Calculations with PBE in GPAW gave the mean nearest-neighbour distance and minimum direct gap of 8 films that contain iodine. The table shows the results.

| crystal | crystal structure | film | mean nearest-neighbour distance (Å) | minimum direct gap (eV) |
|---|---|---|---|---|
| Mg2AsI(11-20) | R3m | 4.4 Å | 2.58 | 2.1 |
| CsKI2(110) | – | 11 Å, K at the surface | 3.61 | 3.3 |
| Na5I2Cl3(100) | C2/m | 6.1 Å | 2.69 | 3.2 |
| Cs2KI3(001) | – | 11 Å, Cs at the surface | 3.60 | 3.8 |
| K2IBr(110) | P4/mmm | 11.9 Å | 3.49 | 3.3 |
| BiSeI(010) | Pnma | 8.4 Å | 2.80 | 2.0 |
| InI(010) | – | 12 Å, In at the surface | 3.32 | 1.6 |
| CsI(110) | CsCl type | 6.6 Å | 3.93 | 3.4 |

The minimum direct gap tends to follow the mean nearest-neighbour distance. When the mean nearest-neighbour distance is larger, the minimum direct gap is mostly larger. InI(010) and Mg2AsI(11-20) go against this trend. InI(010) has the larger mean nearest-neighbour distance of the two, 3.32 Å against 2.58 Å. Yet its minimum direct gap is smaller: 1.6 eV against 2.1 eV. The 3 crystals that contain caesium have a mean minimum direct gap of 3.5 eV. The others have a mean of 2.4 eV. The smallest minimum direct gap belongs to InI(010) (1.6 eV). The largest belongs to Cs2KI3(001) (3.8 eV).